The table below lists the density and minimum direct gap of 7 crystals of four elements, all calculated with HSEsol in the unnamed plane-wave code.

| crystal | density (g/cm³) | minimum direct gap (eV) |
|---|---|---|
| CuBC4N4 (P-43m) | 1.89 | 5.0 |
| Mg2ZnC3N6 (C2/m) | 3.06 | 4.6 |
| LiAl2AgS4 (I-4) | 3.08 | 4.1 |
| LiGaSeS (I2_12_12_1) | 3.70 | 3.7 |
| LiAl2AgSe4 (I-4) | 4.32 | 3.2 |
| LiAl2AgTe4 (I-4) | 4.79 | 2.8 |
| NaGa2AgTe4 (I-4) | 5.16 | 1.6 |

There is not a single exception here: the crystal first by minimum direct gap is last by density, and so on down the list. With just one element replaced by the next in its group, the density goes up step by step: LiAl2AgS4 3.08 g/cm³, LiAl2AgSe4 4.32 g/cm³, LiAl2AgTe4 4.79 g/cm³.